**Calculated c-axis thermal expansion coefficient at 300 K, formation energy, Young's modulus and Grüneisen parameter of crystals that contain gold**

For 7 crystals that contain gold, the table gives the c-axis thermal expansion coefficient at 300 K, formation energy, Young's modulus and Grüneisen parameter as calculated with PBEsol in VASP 6.6.1.

| crystal | structure | c-axis thermal expansion coefficient at 300 K (×10⁻⁶/K) | formation energy (eV/atom) | Young's modulus (GPa) | Grüneisen parameter at 300 K |
|---|---|---|---|---|---|
| InAu2 | I4/mmm | 18 | -0.16 | 53.9 | 2.871 |
| Au2SnBi | P-6m2 | 10 | -0.12 | 58.5 | 2.152 |
| Au2Sn | I4/mmm | 11 | -0.12 | 66.9 | 3.262 |
| InAuO2 | P6_3/mmc | 5 | -1.04 | 94.8 | 1.022 |
| HfAu2 | I4/mmm | 10 | -0.63 | 110.4 | 2.327 |
| ScAuO2 | P6_3/mmc | -4 | -2.28 | 119.1 | 0.805 |
| SrAuO2 | P4/mmm | 43 | -1.51 | 128.7 | 2.255 |

- Of the crystals in the table, SrAuO2 has the highest Young's modulus, 128.7 GPa, and InAu2 the lowest Young's modulus, 53.9 GPa.
- In most cases, where the formation energy is higher, the Young's modulus is lower.
- The tendency does not hold for Au2Sn and InAu2. Although Au2Sn has a higher formation energy (-0.12 eV/atom, compared with -0.16 eV/atom), its Young's modulus is higher: 66.9 GPa against 53.9 GPa.